**Table of band gaps: crystals of space group P4_2/mnm**

For 6 crystals of space group P4_2/mnm, the band gaps were calculated with r2SCAN, using GPAW 26.7.0. The values are collected below. All structures used here come from an earlier relaxation with PBEsol. The mean atomic mass needs no calculation of the crystal. It is fixed by the chemical formula.

```json
[
  {"crystal": "Ga3Co", "band gap (eV)": 0.0, "mean atomic mass (u)": 67.03},
  {"crystal": "ZnO", "band gap (eV)": 1.2, "mean atomic mass (u)": 40.69},
  {"crystal": "ZnSe", "band gap (eV)": 2.1, "mean atomic mass (u)": 72.18},
  {"crystal": "TiO2", "band gap (eV)": 2.3, "mean atomic mass (u)": 26.62},
  {"crystal": "ZnS", "band gap (eV)": 2.9, "mean atomic mass (u)": 48.72},
  {"crystal": "MgTa2O6", "band gap (eV)": 3.4, "mean atomic mass (u)": 53.58}
]
```

The band gap is largest for MgTa2O6 (3.4 eV) and smallest for Ga3Co (0.0 eV). Knowing the band gap of a crystal in this set says little about its mean atomic mass.